**Crystals of space group P31m: lattice parameter a, density and Young's modulus**

The table below lists lattice parameter a, density and Young's modulus for 10 crystals of space group P31m, calculated with GFN1-xTB in tblite.

```
crystal,a (Å),density (g/cm³),Young's modulus (GPa)
AlGa2In3As3P3,7.012,4.763,67.84
SiGe8Sn3,7.224,5.149,68.34
Al5GaAs6,6.840,4.108,74.86
AlGa2In3P6,7.020,4.026,82.62
Ga5InAs3P3,6.979,4.619,84.31
Al3Ga2BAs6,6.708,4.560,90.00
Al6AsP5,6.792,2.528,92.14
Si5Sn,6.957,3.076,97.37
Si3Ge2PbC6,5.636,5.679,266.90
B6P5N,5.385,3.001,365.87
```

As lattice parameter a goes up, Young's modulus mostly goes down: entries with a larger lattice parameter a usually show a lower Young's modulus. Compare Ga5InAs3P3 with Al5GaAs6: lattice parameter a 6.979 Å against 6.840 Å, so Ga5InAs3P3 has the larger lattice parameter a. Its Young's modulus, 84.31 GPa, is still higher than the 74.86 GPa of Al5GaAs6.